## Calculated mean nearest-neighbour distance and elastic constant C44 for crystals of space group P-6m2 that contain nitrogen

For 7 crystals of space group P-6m2 that contain nitrogen we calculated the mean nearest-neighbour distance and elastic constant C44 with PET-OMAD-S, using UPET, and the results are collected in the table below.

```
crystal    mean nearest-neighbour distance (Å)  C44 (GPa)
V3MoN4                                   2.068        230
NbVN2                                    2.112        200
TaMo2CN2                                 2.181        195
Ta2NbCN2                                 2.217        163
Zr2HfNbN4                                2.229        133
Ti4ZnSnN2                                2.265         82
NaCa6LiN2                                2.633          1
```

The ranking by elastic constant C44 is the precise reverse of the ranking by mean nearest-neighbour distance for every crystal in the table. At one end of the range sits NaCa6LiN2, whose mean nearest-neighbour distance is 2.633 Å, and at the other end sits V3MoN4, with 2.068 Å.